This table collects calculated band gap and formation energy for 11 crystals that contain gallium. The calculations were carried out in Quantum ESPRESSO 7.5 with PBEsol. The column for mean atomic mass follows from the formula alone and did not need any calculation.

| crystal | band gap (eV) | formation energy (eV/atom) | mean atomic mass (u) |
|---|---|---|---|
| Ga3In2As4P (R3m) | 0.000 | -0.2527 | 76.95 |
| GaIn2Sb3 (Pm) | 0.000 | -0.0751 | 110.77 |
| Ga5Cd (P-6m2) | 0.000 | 0.0370 | 76.84 |
| CaGa5 (P-6m2) | 0.000 | -0.0212 | 64.78 |
| GaSbP6 (R3m) | 0.000 | -0.0234 | 47.17 |
| GaInN2 (Cmmm) | 0.316 | 0.0384 | 53.14 |
| Ga4InAs3P2 (R3m) | 0.531 | -0.3022 | 68.04 |
| Ga5As4P (Imm2) | 0.650 | -0.3278 | 67.93 |
| AlGa4As4P (R3m) | 0.784 | -0.3490 | 63.65 |
| Al4GaIn3N8 (Cm) | 0.879 | -0.7473 | 39.64 |
| AlGa7N8 (P3m1) | 2.059 | -0.7180 | 39.19 |

For the 3 crystals that contain aluminium, the average band gap comes to 1.241 eV, against 0.187 eV for the remaining crystals. Broadly speaking, the band gap falls as the formation energy rises, though there are some exceptions. GaInN2 goes against this. Its formation energy is higher than that of Ga3In2As4P (0.0384 eV/atom against -0.2527 eV/atom), yet its band gap is larger (0.316 eV against 0.000 eV).